The table lists 16 crystals of space group P-3m1 together with their bulk modulus and elastic constant C13. All values were calculated with MACE-MPA-0 in MACE 0.3.16.

| crystal | bulk modulus (GPa) | C13 (GPa) |
|---|---|---|
| RuMoN2 | 299.7 | 176 |
| Nb2VCN2 | 272.5 | 196 |
| Ti2NbN3 | 270.5 | 206 |
| TaNb2Ru9 | 254.0 | 166 |
| NiRu2 | 246.4 | 120 |
| NbV2O6 | 222.2 | 183 |
| Sc2AlN3 | 213.9 | 87 |
| Fe3Co2Pd | 190.2 | 112 |
| LuYAl2O6 | 171.9 | 142 |
| Zr8Al2C3N3 | 169.7 | 99 |
| Hf2CN4 | 156.1 | 105 |
| Ba3Zr2HfO9 | 152.6 | 99 |
| AlGaAg2O4 | 147.7 | 67 |
| Lu2SeO2 | 115.0 | 66 |
| Au2PtSnO4 | 104.1 | 89 |
| K3I2Cl | 12.9 | 9 |

The elastic constant C13 and the bulk modulus go roughly hand in hand here. A higher elastic constant C13 generally comes with a higher bulk modulus. An example against the trend is Hf2CN4 compared with Sc2AlN3. With 105 GPa against 87 GPa, Hf2CN4 has the higher elastic constant C13. Its bulk modulus, however, is lower: 156.1 GPa against 213.9 GPa.

We find the same kind of exception for Ti2NbN3 and RuMoN2. Here Ti2NbN3 has the higher elastic constant C13, 206 GPa compared with 176 GPa. Its bulk modulus should then follow the tendency. Instead, the bulk modulus of Ti2NbN3 is lower, at 270.5 GPa compared with 299.7 GPa for RuMoN2. For RuMoN2 the bulk modulus is 299.7 GPa, the highest value in the table. For K3I2Cl it is 12.9 GPa, the lowest value.

Calculations of this kind do not tell us whether all of these crystals can be made. Some of them exist only on paper.